**Formation energy and lattice parameter a of crystals of space group P31m that contain sulfur**

This table summarises the formation energy and lattice parameter a of 10 crystals of space group P31m that contain sulfur. The values are not measured but were calculated with PBE+D3(BJ) in VASP.

```
crystal        formation energy (eV/atom)  a (Å)
Hf3Te2SeS3                          −1.33  6.431
Ga6In6TeSe5S6                       −0.51  6.629
Hf3TeSe2S3                          −1.42  6.385
Hf6Te5SeS6                          −1.27  6.404
Ga6In6Te2Se9S                       −0.45  6.791
Al4TeSe2S                           −0.61  6.511
Ga3In9TeSe6S5                       −0.50  6.784
Ga3In9Te5Se6S                       −0.37  7.070
Mg3Zn2CdSe3S3                       −1.04  7.030
Ga3In9Te2Se9S                       −0.44  6.925
```

Of the crystals listed, Ga3In9Te5Se6S has the largest lattice parameter a, at 7.070 Å, and Hf3TeSe2S3 the smallest lattice parameter a, at 6.385 Å. A higher formation energy is, for the most part, accompanied by a larger lattice parameter a. Ga3In9TeSe6S5 departs from this trend. Its formation energy is higher than that of Mg3Zn2CdSe3S3 (−0.50 eV/atom against −1.04 eV/atom), yet its lattice parameter a is smaller (6.784 Å against 7.030 Å). Of the crystals in the table, 3 contain hafnium. Their mean lattice parameter a is 6.407 Å, while that of the remaining crystals is 6.820 Å.